## Results for zinc-doped crystals: maximum gap near the Fermi level and substitution energy

For 20 zinc-doped crystals, the maximum gap near the Fermi level and substitution energy were calculated with r2SCAN using VASP 6.6.1, and the results are given below.

| crystal | crystal structure | defect | max. gap near the Fermi level (eV) | substitution energy (eV) |
|---|---|---|---|---|
| AlAgTe2 | I-42d | Zn-doped, cell of 32 atoms | 1.44 | 0.94 |
| MgHgS2 | Cm | Zn-doped, cell of 32 atoms | 1.42 | 1.40 |
| Ga4AsP3 | Amm2 | Zn-doped, cell of 32 atoms | 1.47 | 0.91 |
| CdAs2 | I4_122 | Zn-doped, cell of 24 atoms | 0.60 | 0.08 |
| In5AgSe4S4 | P-42m | Zn-doped, cell of 28 atoms | 0.73 | 0.46 |
| Al4Bi2O9 | Pbam | Zn-doped, cell of 30 atoms | 3.16 | 6.43 |
| Mg3TeS2 | P3m1 | Zn-doped, cell of 24 atoms | 1.92 | 0.91 |
| Al5As3P2 | R3m | Zn-doped, cell of 30 atoms | 1.43 | 1.46 |
| Si3N4 | P31c | Zn-doped, cell of 28 atoms | 4.59 | 6.63 |
| Al2SiO5 | P-1 | Zn-doped, cell of 32 atoms | 5.87 | 6.50 |
| Ga3InSe4 | – | Zn-doped, sheet, cell of 32 atoms | 1.44 | 0.76 |
| SnO2 | P4_2/mnm | Zn-doped, cell of 24 atoms | 1.75 | 5.18 |
| CdCN2 | R-3m | Zn-doped, cell of 32 atoms | 2.60 | −0.12 |
| In2AsP | R3m | Zn-doped, cell of 28 atoms | 0.55 | 0.73 |
| Ba2AlSbO6 | Fm-3m | Zn-doped, cell of 40 atoms | 2.30 | 5.45 |
| Ga3InAs4 | Amm2 | Zn-doped, cell of 32 atoms | 0.44 | 0.44 |
| Sr2NbAlO6 | Fm-3m | Zn-doped, cell of 40 atoms | 3.16 | 6.61 |
| LiAuS | Fddd | Zn-doped, cell of 24 atoms | 1.68 | 3.09 |
| Ga2AgAsSe2 | I-4m2 | Zn-doped, cell of 30 atoms | 0.43 | 0.44 |
| InF3 | R-3c | Zn-doped, cell of 32 atoms | 4.40 | 4.23 |

The substitution energy ranges from −0.12 eV for Zn-doped CdCN2 to 6.63 eV for Zn-doped Si3N4. Where the substitution energy is higher, the maximum gap near the Fermi level is usually larger too. Zn-doped MgHgS2 has a higher substitution energy than Zn-doped CdCN2 (1.40 eV against −0.12 eV), yet its maximum gap near the Fermi level is smaller: 1.42 eV against 2.60 eV. Almost the same substitution energy (6.43 eV for Zn-doped Al4Bi2O9, 6.50 eV for Zn-doped Al2SiO5) goes with a clearly different maximum gap near the Fermi level (3.16 eV against 5.87 eV). The energies listed are for neutral defects, where atoms are exchanged with the pure elements.